**Calculated values: mean nearest-neighbour distance and formation energy of crystals of space group C2/m**

Here are mean nearest-neighbour distance and formation energy of 9 crystals of space group C2/m. Every number comes from an r2SCAN calculation in VASP.

| crystal | mean nearest-neighbour distance (Å) | formation energy (eV/atom) |
|---|---|---|
| YScBN3 | 1.7999 | -1.438 |
| V3IrO8 | 1.9099 | -2.227 |
| LaCO | 2.0185 | -2.213 |
| Hf6CN5 | 2.2414 | -1.891 |
| Sb4PIO4 | 2.2776 | -0.856 |
| Zr4CN3 | 2.2963 | -1.800 |
| NbCuSe3 | 2.3515 | -0.505 |
| NbWGe4 | 2.7161 | -0.079 |
| Sc4Te3Se | 2.8268 | -1.424 |

Formation energy tends to follow mean nearest-neighbour distance: the entries with a larger mean nearest-neighbour distance mostly show a higher formation energy. Compare LaCO with YScBN3: mean nearest-neighbour distance 2.0185 Å against 1.7999 Å, so LaCO has the larger mean nearest-neighbour distance. Its formation energy, -2.213 eV/atom, is still lower than the -1.438 eV/atom of YScBN3.

Of all entries, Sc4Te3Se has the largest mean nearest-neighbour distance, at 2.8268 Å. YScBN3 has the smallest, at 1.7999 Å. Sb4PIO4 and Zr4CN3 have nearly the same mean nearest-neighbour distance (2.2776 Å and 2.2963 Å) but clearly different formation energy (-0.856 eV/atom and -1.800 eV/atom).